## The shear modulus, bulk modulus and mean nearest-neighbour distance of crystals that contain iodine from calculation

Gathered in the table are 14 crystals that contain iodine, together with their shear modulus, bulk modulus and mean nearest-neighbour distance as calculated with UPET 0.3.1 using PET-OMat-S.

```
crystal,structure,shear modulus (GPa),bulk modulus (GPa),mean nearest-neighbour distance (Å)
NiAgAsI,R3m,13.28,56,2.594
FeBiI,Pmn2_1,36.91,66,2.644
Na4SrSe2I2,P4/mmm,5.77,17,2.960
Fe2PI,R-3m,42.46,42,2.408
Cs2SnPbI6,Pmn2_1,4.43,9,3.339
Ca4IBr7,Cm,10.04,24,2.931
CsSnI2Cl,Pmmm,5.30,15,3.237
MgI2,P6_3/mmc,7.11,21,2.867
Mg2AsI,R3m,7.85,18,2.633
V2Se8I,I422,5.59,13,2.488
Cs4Sn3PbI12,Pm,4.56,9,3.328
CsPbI2Cl,Pmmm,4.02,14,3.287
NiAgPI,R3m,8.77,60,2.454
AgAuI2,R3m,6.21,31,2.838
```

The data suggest that the bulk modulus is generally higher in crystals whose shear modulus is higher. A counterexample is provided by Fe2PI, whose shear modulus is higher than that of NiAgPI (42.46 GPa against 8.77 GPa) while its bulk modulus is lower (42 GPa against 60 GPa). Likewise, Mg2AsI has a higher shear modulus than AgAuI2, with 7.85 GPa against 6.21 GPa, but its bulk modulus of 18 GPa is nonetheless lower than that of AgAuI2, which is 31 GPa. Those 3 crystals in the table that contain silver show a mean bulk modulus of 49 GPa, the rest one of 23 GPa.